Minimum direct gap and effective electron mass of crystals that contain lutetium

For 9 crystals that contain lutetium, this entry gives minimum direct gap and effective electron mass as obtained from LDA calculations in FLEUR MaX-R8.1. The geometries used here come from an earlier relaxation with PBE. Being fixed by the formula, the mean atomic mass is listed for reference and was not calculated.

| crystal | minimum direct gap (eV) | electron mass (mₑ) | mean atomic mass (u) |
|---|---|---|---|
| LaLuAl2O6 (Imm2) | 4.38 | 1.0 | 46.38 |
| LaLuAl2O6 (I-42m) | 3.79 | 0.7 | 46.38 |
| LaLuMgO4 (I4mm) | 2.93 | 0.6 | 57.45 |
| KLuS2 (R-3m) | 2.97 | 0.5 | 69.55 |
| NaLuS2 (R-3m) | 3.06 | 0.5 | 65.52 |
| RbLuS2 (R-3m) | 2.79 | 0.5 | 81.14 |
| LuYO3 (R-3c) | 2.95 | 0.4 | 62.37 |
| CsLuS2 (R-3m) | 2.53 | 0.4 | 93.00 |
| LuYAl2O6 (P-3m1) | 3.75 | 0.4 | 41.38 |

A higher mean atomic mass goes, on the whole, with a smaller minimum direct gap. Against the trend, KLuS2 combines a higher mean atomic mass than LaLuMgO4 (69.55 u versus 57.45 u) with a larger minimum direct gap (2.97 eV versus 2.93 eV). The minimum direct gap ranges from 2.53 eV for CsLuS2 to 4.38 eV for LaLuAl2O6 (Imm2). Split by whether they contain aluminium, the crystals give mean minimum direct gaps of 3.97 eV for the 3 that do and 2.87 eV for the others.